### Table of transverse speed of sound, lattice parameter c and minimum optical phonon frequency for crystals of space group Cmm2 that contain oxygen

The values in the following table are transverse speed of sound, lattice parameter c and minimum optical phonon frequency for 7 crystals of space group Cmm2 that contain oxygen, all computed with SevenNet-0 in SevenNet.

| crystal | transverse speed of sound (km/s) | c (Å) | min. optical phonon at Γ (cm⁻¹) |
|---|---|---|---|
| ZrGeSn2O8 | 3.828 | 6.3646 | 109.6 |
| HfTi2NbO8 | 3.696 | 6.1448 | 74.5 |
| ZrTi2TaO8 | 3.695 | 6.1731 | 82.5 |
| TaVRu2O8 | 2.965 | 6.0179 | 96.1 |
| TiIr2RuO8 | 2.791 | 6.2390 | 112.8 |
| TaVIr2O8 | 2.534 | 6.1350 | 88.8 |
| CuSn2O3 | 1.422 | 4.8641 | 49.5 |

The highest transverse speed of sound in the table belongs to ZrGeSn2O8 (3.828 km/s), the lowest to CuSn2O3 (1.422 km/s). There is a tendency for lattice parameter c and transverse speed of sound to go up together, with some exceptions. Compare TiIr2RuO8 and HfTi2NbO8: lattice parameter c 6.2390 Å and 6.1448 Å, transverse speed of sound 2.791 km/s and 3.696 km/s. Here the crystal with the larger lattice parameter c has the lower transverse speed of sound, against the trend. ZrTi2TaO8 and TaVIr2O8 are almost equal in lattice parameter c, at 6.1731 Å and 6.1350 Å, but clearly apart in transverse speed of sound, at 3.695 km/s and 2.534 km/s.

These results say nothing about whether every one of these crystals can actually be made, and some are known only from calculations.